## A table of mean nearest-neighbour distance, minimum direct gap, electron affinity and surface energy for films with (100) faces that contain oxygen

Here we summarize PBE calculations in SIESTA 5.4.2 of the mean nearest-neighbour distance, minimum direct gap, electron affinity and surface energy for 10 films with (100) faces that contain oxygen.

```
crystal       crystal structure    film  mean nearest-neighbour distance (Å)  minimum direct gap (eV)  electron affinity (eV)  surface energy (J/m²)
MgZn2O3(100)                 C2   9.7 Å                                 1.96                    1.804                   3.783                    1.2
HfTiO4(100)              Pmn2_1   7.8 Å                                 1.86                    3.836                   3.451                    0.5
IrWO4(100)              P-42_1m   9.2 Å                                 1.92                    0.293                   5.049                    1.1
KClO3(100)                 Pnma  13.8 Å                                 1.80                    5.057                   1.410                    0.1
HfO2(100)              P4_2/nmc   3.6 Å                                 2.00                    3.961                   2.215                    0.9
AlGaO3(100)                C2/m   5.9 Å                                 1.83                    2.907                   4.363                    0.5
BaTa2O6(100)               Pbam   6.1 Å                                 2.00                    3.373                   2.652                    0.8
ZrO2(100)              P4_2/nmc   7.2 Å                                 2.03                    3.461                   2.411                    1.0
HfSnO4(100)                C2/m  10.5 Å                                 2.07                    1.472                   4.486                    1.2
ZrTiO4(100)                Pmma   7.8 Å                                 1.94                    2.844                   4.140                    0.7
```

On the whole, a larger minimum direct gap goes with a smaller electron affinity, but not in every case. Compare AlGaO3(100) and MgZn2O3(100). The minimum direct gap is larger for AlGaO3(100) (2.907 eV against 1.804 eV), but the electron affinity of AlGaO3(100) is larger (4.363 eV against 3.783 eV), contrary to the trend. The minimum direct gap spans from 0.293 eV for IrWO4(100) to 5.057 eV for KClO3(100).